Computed band gaps for a set of crystals that contain sulfur

For 12 crystals that contain sulfur, the band gaps were calculated with GLLB-SC, using GPAW 26.7.0. The results are gathered in the table below. These calculations start from structures that had been relaxed with PBEsol, not with the method used for the values themselves. We should keep in mind that the mean atomic mass is taken from the formula. It is not a calculated result.

```
crystal              band gap (eV)  mean atomic mass (u)
Na2S (antifluorite)          5.704                 26.01
Mg3Zn5SeS7 (P3m1)            3.123                 43.95
AlGa2InS6 (Cm)               2.976                 47.36
Sr2SeSO2 (Cc)                2.551                 53.04
Zn2SeS (Pmn2_1)              2.841                 60.45
Zn5TeSe2S2 (Imm2)            1.737                 67.66
ZnCdSeS (Pmm2)               2.046                 72.21
MgCdTeS (P3m1)               1.571                 74.09
Ba2S3 (I4_1md)               3.121                 74.17
GeSnSeS (Pmc2_1)             1.318                 75.59
Cd4TeS3 (P-43m)              1.722                 84.18
ZnPb5SeS5 (P2)               1.580                111.72
```

The band gap and the mean atomic mass tend to move in opposite directions: where the band gap is larger, the mean atomic mass is mostly lower. The tendency is not without exceptions. Compare Ba2S3 with Sr2SeSO2: the band gap of Ba2S3, 3.121 eV, is larger than the 2.551 eV of Sr2SeSO2, and yet the mean atomic mass of Ba2S3, 74.17 u, is higher than that of Sr2SeSO2, 53.04 u. Cd4TeS3 and MgCdTeS also go against the tendency. Cd4TeS3 has the larger band gap of the two, 1.722 eV compared with 1.571 eV, but its mean atomic mass of 84.18 u is higher than the 74.09 u of MgCdTeS. The 3 crystals that contain tellurium have a mean band gap of 1.677 eV, while the others average 2.807 eV.